We computed the net spin moment per atom and density of states near the Fermi level of 15 crystals that contain cobalt at the LDA level in VASP 6.6.1, and the table gathers the values. Before the calculations reported here, each structure was relaxed with PBEsol.

| crystal | structure | net moment per atom (μB) | DOS within 0.2 eV of the Fermi level (states/eV per atom) |
|---|---|---|---|
| Co3RuSi4 | R3 | 0.1 | 0.7 |
| Fe2CoNi4Pd | Pmmm | 1.3 | 0.8 |
| NbCoCu | Imma | 0.0 | 1.3 |
| CoRh | R-3m | 0.8 | 1.4 |
| Co3Ge2S2 | R-3m | 0.0 | 0.7 |
| Fe3Co3Pb2C2 | Pmmm | 0.1 | 0.8 |
| Fe2CoIr | Cmmm | 1.8 | 1.0 |
| Fe2CoPd2 | I4mm | 1.6 | 0.9 |
| Co3Si | P6_3/mmc | 0.0 | 1.2 |
| Fe3Co3Pb2C2 | P-4m2 | 0.1 | 0.9 |
| Co3Sn2S2 | R-3m | 0.1 | 0.6 |
| Ti3AlCo4 | Im-3m | 0.1 | 1.1 |
| MnCoPd3Pt3 | P-4m2 | 0.9 | 1.4 |
| CoNiW2Si2 | R-3m | 0.2 | 0.6 |
| FeCo | P2_1/m | 2.1 | 1.1 |

Comparing the density of states near the Fermi level with the net spin moment per atom, no clear trend emerges across these crystals. Splitting the table, we find a mean net spin moment per atom of 1.2 μB for the 6 crystals that contain iron and of 0.2 μB for all others.